Point defects in crystals that contain oxygen: gap between filled and empty levels and maximum atomic spin moment

For 14 point defects in crystals that contain oxygen, the gap between filled and empty levels and maximum atomic spin moment were calculated with PBE+D3(BJ) using Quantum ESPRESSO 7.5 and are given below.

| crystal | crystal structure | defect | gap between filled and empty levels (eV) | max. spin moment of an atom (μB) |
|---|---|---|---|---|
| LaIO | P4/nmm | I vacancy, cell of 23 atoms | 0.216 | 0.033 |
| CdH2O2 | P-3m1 | Cd vacancy, −1.6% biaxial strain in the (0001) plane, cell of 44 atoms | 0.000 | 0.070 |
| Hg2SiO4 | Fddd | Ga-doped, cell of 28 atoms | 0.000 | 0.086 |
| ZnI2O6 | P3 | I vacancy (site 2 of 2), cell of 26 atoms | 0.000 | 0.094 |
| SbOF | Pnma | F vacancy, cell of 23 atoms | 0.689 | 0.095 |
| ZnSn2O3 | P2_1/m | Ga-doped, cell of 24 atoms | 0.210 | 0.109 |
| AlInO3 | R3m | 8.33% N | 0.114 | 0.423 |
| MgAl2SiO6 | P-3m1 | Au-doped, cell of 40 atoms | 0.000 | 0.453 |
| AlClO | Pmmn | N-doped, cell of 24 atoms | 0.824 | 0.502 |
| Mg3H4O5 | P-3m1 | H vacancy (site 1 of 2), cell of 47 atoms | 0.044 | 0.573 |
| Cu3BiSe2ClO8 | Pmmn | Cu-on-Se antisite, cell of 30 atoms | 0.000 | 0.575 |
| HgO | P3_221 | N-doped, −0.75% biaxial strain in the (0001) plane, cell of 24 atoms | 0.494 | 0.612 |
| Si3As2O9 | P6_3/m | As vacancy, cell of 27 atoms | 0.455 | 0.707 |
| LiInO2 | P4/nmm | In vacancy, +1.5% biaxial strain in the (001) plane, cell of 31 atoms | 0.000 | 0.856 |

Within this set, the gap between filled and empty levels gives no clear indication of the maximum atomic spin moment. The maximum atomic spin moment ranges from 0.033 μB for the I vacancy in LaIO to 0.856 μB for the In vacancy in LiInO2.